# Results for crystals of space group P3m1 that contain selenium: band gaps

Using VASP with HSE06+D3(BJ), I calculated the band gaps of 8 crystals of space group P3m1 that contain selenium, and these are the values. Before these calculations, the structures were relaxed with r2SCAN. Only the mean atomic mass is not a calculated quantity here, since it follows from the formula.

| crystal | mean atomic mass (u) | band gap (eV) |
|---|---|---|
| Mg4TeSeS2 | 46.0 | 2.3 |
| Zn4TeSeS2 | 66.5 | 1.3 |
| Cd4TeSeS2 | 90.0 | 0.8 |
| MgHgSe2 | 95.7 | 1.2 |
| ZnHgSe2 | 106.0 | 0.8 |
| Cd4Hg2Se5S | 106.5 | 0.8 |
| HgCdSe2 | 117.7 | 0.6 |
| Hg4TeSeS2 | 134.1 | 0.0 |

The band gap ranges from 0.0 eV for Hg4TeSeS2 to 2.3 eV for Mg4TeSeS2. As a tendency, the crystals whose band gap is larger have a lower mean atomic mass. One exception is MgHgSe2: its band gap is larger than that of Cd4TeSeS2 (1.2 eV against 0.8 eV), yet its mean atomic mass is higher (95.7 u against 90.0 u).